## Crystals of two elements: shear modulus, Debye temperature, volume per atom and elastic constant C12

For 11 crystals of two elements, the shear modulus, Debye temperature, volume per atom and elastic constant C12 were calculated with MACE-MPA-0+D3(BJ), using MACE. The results are given in the following table.

\begin{tabular}{lrrrrr}
\hline
crystal & structure & shear modulus (GPa) & elastic Debye temperature (K) & volume per atom (Å³) & C12 (GPa) \\
\hline
CdO & wurtzite & 15.60 & 207 & 16.64 & 99.82 \\
HfO2 & fluorite & 117.44 & 496 & 10.72 & 88.79 \\
InP & zinc blende & 28.29 & 278 & 25.97 & 60.80 \\
GaAs & wurtzite & 34.67 & 301 & 22.94 & 57.83 \\
ZnSe & zinc blende & 26.61 & 265 & 22.83 & 55.22 \\
CdS & zinc blende & 12.13 & 184 & 25.32 & 53.62 \\
AlSb & zinc blende & 25.43 & 265 & 28.93 & 50.66 \\
ZnTe & wurtzite & 19.57 & 204 & 28.70 & 43.03 \\
HgSe & wurtzite & 9.63 & 121 & 29.72 & 41.20 \\
CdSe & wurtzite & 11.58 & 159 & 28.96 & 39.03 \\
InSb & wurtzite & 17.65 & 181 & 34.71 & 38.84 \\
\hline
\end{tabular}

A higher shear modulus mostly goes together with a higher Debye temperature in this table. ZnTe and CdO do not follow the tendency. The shear modulus is 19.57 GPa for ZnTe and 15.60 GPa for CdO, so higher for ZnTe, while the Debye temperature of ZnTe (204 K) is lower than that of CdO (207 K). The 6 crystals that have the wurtzite structure have a mean Debye temperature of 196 K. The others have a mean of 298 K. The highest Debye temperature in the table is that of HfO2, at 496 K, and the lowest is that of HgSe, at 121 K.